# Crystals that contain vanadium, calculated density of states near the Fermi level, volume per atom and Fermi velocity

The density of states near the Fermi level, volume per atom and Fermi velocity of 11 crystals that contain vanadium were calculated with optB88-vdW, using VASP, and are given in the table. The mean atomic mass column comes from the formula, not from the calculations.

| crystal | DOS within 0.2 eV of the Fermi level (states/eV per atom) | volume per atom (Å³) | mean Fermi velocity (×10⁵ m/s) | mean atomic mass (u) |
|---|---|---|---|---|
| TaVC2 (R-3m) | 0.43 | 10.22 | 4.6 | 64.0 |
| ZrVC2 (R-3m) | 0.47 | 10.96 | 3.8 | 41.5 |
| VMoN2 (P-6m2) | 0.50 | 9.45 | 4.0 | 43.7 |
| V2CN (P-6m2) | 0.59 | 10.36 | 3.9 | 32.0 |
| TaVH (Cm) | 0.64 | 11.36 | 4.3 | 77.6 |
| V2H (C2/m) | 0.73 | 9.59 | 3.4 | 34.3 |
| TaVW2 (Pmmm) | 0.91 | 15.89 | 5.0 | 149.9 |
| VAlNi2 (Heusler) | 0.96 | 12.13 | 2.3 | 48.8 |
| VPt (Pmma) | 1.06 | 14.31 | 3.1 | 123.0 |
| VFe (CsCl type) | 1.38 | 11.78 | 2.8 | 53.4 |
| VRu (CsCl type) | 1.67 | 13.52 | 3.0 | 76.0 |

Of all entries, VRu has the highest density of states near the Fermi level, 1.67 states/eV per atom, and TaVC2 the lowest density of states near the Fermi level, 0.43 states/eV per atom. Volume per atom tends to be larger where density of states near the Fermi level is higher. Compare V2H and ZrVC2. V2H has a higher density of states near the Fermi level (0.73 states/eV per atom vs 0.47 states/eV per atom), but its volume per atom is smaller: 9.59 Å³ vs 10.96 Å³. The 3 crystals that contain carbon have a mean density of states near the Fermi level of 0.50 states/eV per atom, the rest 0.98 states/eV per atom.